Computed electron affinity, band gap and ionisation energy for films that contain tellurium

For 12 films that contain tellurium, the electron affinity, band gap and ionisation energy given in the table were obtained from HSE06@PBE calculations performed with GPAW 26.7.0. The crystal structures used in these calculations had previously been relaxed at the PBE level.

```
crystal            crystal structure                     film  electron affinity (eV)  band gap (eV)  ionisation energy (eV)
TeO2(001)                 P2_12_12_1                   17.6 Å                     3.6          4.192                    7.82
Zn3TeSeS(010)                     Cm                    4.1 Å                     3.0          3.482                    6.45
Mg3Te2Se(10-10)                    –  12 Å, Se at the surface                     3.2          3.127                    6.32
LiInTe2(110)                   I-42d                    6.9 Å                     3.6          2.384                    5.97
CdTe(10-10)                 wurtzite                    4.0 Å                     3.5          2.360                    5.82
ZnCdTe2(11-20)                   R3m                    6.8 Å                     3.5          2.255                    5.74
Te5Se(100)                        P2                    5.8 Å                     4.6          1.096                    5.74
ZnTe(110)                zinc blende                   10.9 Å                     3.3          2.398                    5.68
ZnCdHgTe3(010)                    Cm                    9.2 Å                     3.8          1.785                    5.60
Ge2TeS(010)                       Cm                    4.0 Å                     3.7          1.675                    5.39
NaBiTe2(11-20)                  R-3m                    9.0 Å                     3.5          1.753                    5.26
Ge2SnTe2Se(11-20)               P3m1                    8.5 Å                     3.9          1.076                    5.01
```

In general, a higher ionisation energy goes along with a larger band gap in this set. This trend does not hold for every pair, however. Of Te5Se(100) and ZnCdHgTe3(010), Te5Se(100) has the higher ionisation energy (5.74 eV against 5.60 eV), yet its band gap (1.096 eV) is smaller than that of ZnCdHgTe3(010) (1.785 eV). A further exception concerns CdTe(10-10) and ZnTe(110): although CdTe(10-10) has the higher ionisation energy (5.82 eV against 5.68 eV), its band gap of 2.360 eV is smaller than the 2.398 eV found for ZnTe(110). Of all entries, TeO2(001) shows the highest ionisation energy, 7.82 eV, and Ge2SnTe2Se(11-20) the lowest, 5.01 eV. A similar ionisation energy, 5.82 eV for CdTe(10-10) and 5.74 eV for Te5Se(100), does not imply a similar band gap: the values are 2.360 eV and 1.096 eV.